This page collects 8 crystals of space group Pmm2 that contain tin together with their mean nearest-neighbour distance and band gap, which we calculated with PBEsol using the unnamed plane-wave code.

\begin{tabular}{lrr}
\hline
crystal & mean nearest-neighbour distance (Å) & band gap (eV) \\
\hline
Ba10Al10InSn & 3.149 & 0.00 \\
CuAgSn2 & 2.733 & 0.00 \\
Mg2TiSnO6 & 1.926 & 2.34 \\
Ba2TiSnO6 & 2.127 & 2.16 \\
Ca2TiSnO6 & 2.007 & 2.82 \\
Sr2TiSnO6 & 2.090 & 2.31 \\
AlCu6Sn & 2.557 & 0.00 \\
NbGe2Sn & 2.623 & 0.00 \\
\hline
\end{tabular}

No steady trend appears in the series Mg2TiSnO6 2.34 eV, Ca2TiSnO6 2.82 eV, Sr2TiSnO6 2.31 eV, Ba2TiSnO6 2.16 eV: as one element is exchanged for the next one down its group, the band gap changes direction along the way. Sorting the table by mean nearest-neighbour distance shows the band gap mostly falling, so crystals with a larger mean nearest-neighbour distance usually have a smaller band gap. Ca2TiSnO6 and Mg2TiSnO6 break the pattern: Ca2TiSnO6 has the larger mean nearest-neighbour distance of the two (2.007 Å versus 1.926 Å), and still its band gap (2.82 eV) is larger than that of Mg2TiSnO6 (2.34 eV).

Whether all of these crystals can be made is not something these calculations can answer, and some of them exist only on paper.